**Crystals of space group Cm that contain sulfur: band gaps**

The 9 crystals of space group Cm that contain sulfur in this table are compared by band gaps. The calculations used r2SCAN and were run in VASP 6.6.1. The structures were not relaxed with the method used here but were obtained earlier with PBEsol. No calculation is involved in the mean atomic mass, which follows from the composition given by the formula.

| crystal | band gap (eV) | mean atomic mass (u) |
|---|---|---|
| Ge3TeSeS | 0.42 | 76.09 |
| Mg6TeSe2S3 | 2.64 | 43.96 |
| TiNb2WS8 | 0.00 | 56.17 |
| NbVWS8 | 0.00 | 53.11 |
| Sn2SeS | 0.68 | 87.11 |
| ZnPbS2 | 1.35 | 84.17 |
| ZrTi3S4O4 | 1.29 | 35.59 |
| CoNiSnS4 | 0.00 | 52.08 |
| Ge3PbS4 | 0.67 | 69.17 |

Here the band gap and the mean atomic mass do not vary together in any recognizable way.